Crystals that contain selenium, calculated band gaps

The table below lists the band gaps of 10 crystals that contain selenium, calculated with r2SCAN+rVV10 in VASP 6.6.1. We did not relax the structures again. They had been relaxed earlier with rev-vdW-DF2. The column for mean atomic mass came from the formula alone, not from the calculations.

| crystal | structure | band gap (eV) | mean atomic mass (u) |
|---|---|---|---|
| Re2Te2SeS | P3m1 | 0.000 | 123.1 |
| Sn8SeS7 | Fmm2 | 0.477 | 78.3 |
| TiReSe4 | P-6m2 | 0.000 | 91.7 |
| Sc2Ge2Se2S3 | P3m1 | 1.052 | 54.4 |
| W3Se4O5 | Amm2 | 0.000 | 78.9 |
| NbReTe2Se2 | P2/m | 0.000 | 115.4 |
| Bi2TeSe2 | R-3m | 0.809 | 140.7 |
| ScSbTe2Se | R3m | 0.297 | 100.2 |
| Sb2Te2Se | Cm | 0.151 | 115.5 |
| ZrTeSe | P3m1 | 0.000 | 99.3 |

No clear trend linked the band gap to the mean atomic mass in this set of crystals. Averaged over the 3 crystals that contain rhenium, the band gap was 0.000 eV. For the remaining crystals the mean was 0.398 eV.